This file holds elastic constant C12 and Poisson's ratio for 8 crystals that contain magnesium. The values come from PET-OMAD-S calculations run in UPET 0.3.1. Mean atomic mass comes from the chemical formula, not from the calculations.

```
crystal         structure  C12 (GPa)  mean atomic mass (u)  Poisson's ratio
MgTe2                Pa-3      25.29                 93.17            0.257
Ca2Mg4Bi3Sb          P3m1      25.57                 92.61            0.230
Li2MgPb           Heusler      27.14                 61.35            0.288
Ca2MgSe3            P-3m1      30.17                 56.90            0.240
MgSiGe                R3m      36.93                 41.67            0.264
Mg3Sn          Cu3Au type      38.52                 47.91            0.281
MgCdSeS              P3m1      47.00                 61.94            0.377
MgAgSn       half-Heusler      51.67                 83.63            0.361
```

As a rule of thumb, a higher elastic constant C12 comes with a higher Poisson's ratio in this table. Some crystals do not follow it. MgSiGe is an exception. Its elastic constant C12 is higher than that of Li2MgPb (36.93 GPa against 27.14 GPa). Yet its Poisson's ratio is lower: 0.264 against 0.288. The highest Poisson's ratio belongs to MgCdSeS (0.377). The lowest Poisson's ratio belongs to Ca2Mg4Bi3Sb (0.230).